### Calculated distance to the site's neighbours, substitution energy, density of states near the Fermi level and change in volume per atom of titanium-doped crystals that contain nitrogen

We calculate the distance to the site's neighbours, substitution energy, density of states near the Fermi level and change in volume per atom of 13 titanium-doped crystals that contain nitrogen with PBEsol, using the unnamed code, and collect the values in the table below.

```
crystal    crystal structure                                                                defect  mean distance to neighbours (Å)  substitution energy (eV)  DOS within 0.4 eV of the Fermi level (states/eV per atom)  change in volume (%)
MoN                  WC type                                            Ti-doped, cell of 36 atoms                            2.139                    -3.333                                                       0.51                  -0.4
Nb2W2CN3                  Pm                                            Ti-doped, cell of 24 atoms                            2.199                    -2.612                                                       0.11                  -0.4
NbMoN2                 P-6m2                                            Ti-doped, cell of 36 atoms                            2.149                    -4.123                                                       0.39                  -0.4
TaNb4N5                P-6m2                                            Ti-doped, cell of 40 atoms                            2.201                    -0.546                                                       0.21                  -0.6
ZrTaNb2N4               P3m1                                            Ti-doped, cell of 32 atoms                            2.181                    -1.080                                                       0.27                  -0.6
ZrVN2                  P-3m1  Ti-doped, −4.5% biaxial strain in the (0001) plane, cell of 36 atoms                            2.221                    -0.678                                                       0.55                  -0.7
TaWN2                   Pmm2                                            Ti-doped, cell of 32 atoms                            2.186                    -1.928                                                       0.36                  -0.8
Hf5N4                   R-3m                                            Ti-doped, cell of 36 atoms                            2.219                     0.057                                                       0.45                  -0.8
Hf2CN                  P-3m1                                            Ti-doped, cell of 36 atoms                            2.241                     0.436                                                       0.30                  -0.9
Zr3HfCN3                Pmmm                                            Ti-doped, cell of 32 atoms                            2.242                     0.513                                                       0.31                  -0.9
HfMoCN                  P3m1                                            Ti-doped, cell of 36 atoms                            2.265                    -0.243                                                       0.38                  -1.0
ZrHf2CN2              I4/mmm                                            Ti-doped, cell of 30 atoms                            2.237                     0.116                                                       0.23                  -1.4
Zr5HfN6                  P-1                                            Ti-doped, cell of 24 atoms                            2.223                     0.427                                                       0.33                  -1.5
```

Crystals with a larger distance to the site's neighbours tend to have a higher substitution energy as well, though the relation is not strict. Ti-doped HfMoCN and Ti-doped Zr5HfN6 go against this tendency: Ti-doped HfMoCN has the larger distance to the site's neighbours (2.265 Å against 2.223 Å), yet its substitution energy is lower (-0.243 eV against 0.427 eV). Of the crystals in the table, 6 contain hafnium. Their mean distance to the site's neighbours is 2.238 Å, that of the others 2.182 Å.

Defect energies refer to neutral defects, with atoms exchanged with the pure elements.